**Point defects in crystals that contain palladium: calculated outward shift of the neighbours and maximum shift of a host atom**

For 10 point defects in crystals that contain palladium, the outward shift of the neighbours and maximum shift of a host atom listed here were calculated with PBEsol, using the unnamed plane-wave code.

```
crystal     crystal structure                                                defect  mean outward shift of neighbours (Å)  max. shift of a host atom (Å)
Cu2PdO4                I4_1/a                   Pd-on-Cu antisite, cell of 28 atoms                                  0.10                           0.10
PdGe                     Pnma                          Pd vacancy, cell of 31 atoms                                 -0.07                           0.17
Ti2PdIrSi4                 Pm            Ti vacancy (site 2 of 2), cell of 31 atoms                                 -0.10                           0.19
Pd4Pt                    R-3m  Pd vacancy (next to 9 Pd and 3 Pt), cell of 34 atoms                                 -0.05                           0.06
CuPd3                  I4/mmm            Pd vacancy (site 2 of 2), cell of 31 atoms                                 -0.04                           0.06
TiPdGe                  P-62m  Ge vacancy (next to 6 Pd and 3 Ti), cell of 26 atoms                                 -0.18                           0.33
Pd5GeSn                P4/mmm                   Pd-on-Sn antisite, cell of 28 atoms                                 -0.02                           0.03
LaGa3Pd2               P6/mmm                   Ga-on-Pd antisite, cell of 36 atoms                                  0.05                           0.05
FePd3              Cu3Au type                          Fe vacancy, cell of 31 atoms                                  0.00                           0.00
Pd                        fcc                          Pd vacancy, cell of 26 atoms                                 -0.04                           0.04
```

Where the maximum shift of a host atom is larger, the outward shift of the neighbours is usually smaller. For the Pd-on-Cu antisite in Cu2PdO4, the maximum shift of a host atom of 0.10 Å exceeds the 0.04 Å of the Pd vacancy in Pd, yet its outward shift of the neighbours is larger, 0.10 Å against -0.04 Å, contrary to the trend. A further exception is found for the Ga-on-Pd antisite in LaGa3Pd2 and the Pd-on-Sn antisite in Pd5GeSn. The Ga-on-Pd antisite in LaGa3Pd2 has the larger maximum shift of a host atom (0.05 Å against 0.03 Å), yet its outward shift of the neighbours of 0.05 Å is larger than the -0.02 Å of the Pd-on-Sn antisite in Pd5GeSn. Among the 3 crystals that contain germanium, the mean maximum shift of a host atom is 0.18 Å, compared with 0.07 Å for the remaining ones. With 0.33 Å, the Ge vacancy in TiPdGe has the largest maximum shift of a host atom in the table, and the Fe vacancy in FePd3 has the smallest, at 0.00 Å.